Below are calculated values of gap between filled and empty levels, distance to the site's neighbours and change in volume per atom for 8 point defects in crystals that contain selenium. The calculations used HSE06 in the unnamed plane-wave code.

<table>
<tr><th>crystal</th><th>crystal structure</th><th>defect</th><th>gap between filled and empty levels (eV)</th><th>mean distance to neighbours (Å)</th><th>change in volume (%)</th></tr>
<tr><td>ZnCu2SiSe4</td><td>Pmn2_1</td><td>Ge-doped, cell of 32 atoms</td><td>1.46</td><td>2.381</td><td>0.74</td></tr>
<tr><td>InCuSe2</td><td>I-42d</td><td>25% W</td><td>0.00</td><td>2.413</td><td>4.54</td></tr>
<tr><td>InCdAgSe3</td><td>Cm</td><td>Al-doped, cell of 36 atoms</td><td>0.00</td><td>2.436</td><td>-0.43</td></tr>
<tr><td>SrYCuSe3</td><td>Cmcm</td><td>25% Pd</td><td>0.00</td><td>2.576</td><td>-0.01</td></tr>
<tr><td>Ga4CdSb4Se</td><td>R3m</td><td>I-doped, cell of 40 atoms</td><td>0.00</td><td>2.994</td><td>2.39</td></tr>
<tr><td>InHgPSe</td><td>R3m</td><td>7.69% Ga</td><td>0.62</td><td>2.426</td><td>-0.98</td></tr>
<tr><td>HgSe</td><td>zinc blende</td><td>Al-doped, cell of 32 atoms</td><td>0.00</td><td>2.442</td><td>-0.17</td></tr>
<tr><td>Mg2GaCuSe4</td><td>I-42m</td><td>S-doped, cell of 40 atoms</td><td>2.26</td><td>2.400</td><td>-0.77</td></tr>
</table>

Where the gap between filled and empty levels is larger, the distance to the site's neighbours is mostly smaller. InHgPSe with 7.69% Ga has a larger gap between filled and empty levels than InCuSe2 with 25% W, at 0.62 eV against 0.00 eV. Yet its distance to the site's neighbours is larger, at 2.426 Å against 2.413 Å.